## Calculated density and lattice parameter a of crystals of space group Pm-3m that contain cobalt

For 8 crystals of space group Pm-3m that contain cobalt we collect here the density and lattice parameter a, obtained from calculations with PBE in VASP. Unlike the other columns, the mean atomic mass is not calculated but read off from the formula.

```
crystal	mean atomic mass (u)	density (g/cm³)	a (Å)
GaCo3Pb	90.74	7.1	4.737
Co4F	50.95	6.9	3.940
RbCo3Ag	74.03	5.0	4.971
CoNi3Si8	38.31	4.8	5.409
Co3SbN	62.51	4.8	4.769
Y3VCo	75.32	4.6	5.154
Mg5Co3	37.29	3.3	5.307
Na3CoMo	44.77	2.0	5.737
```

The lattice parameter a spans a range from 3.940 Å for Co4F to 5.737 Å for Na3CoMo. The density and the lattice parameter a broadly run against each other: where the density is higher, the lattice parameter a is usually smaller. Compare CoNi3Si8 with Y3VCo. Although CoNi3Si8 has the higher density (4.8 g/cm³ versus 4.6 g/cm³), its lattice parameter a of 5.409 Å is larger than that of Y3VCo, which is 5.154 Å.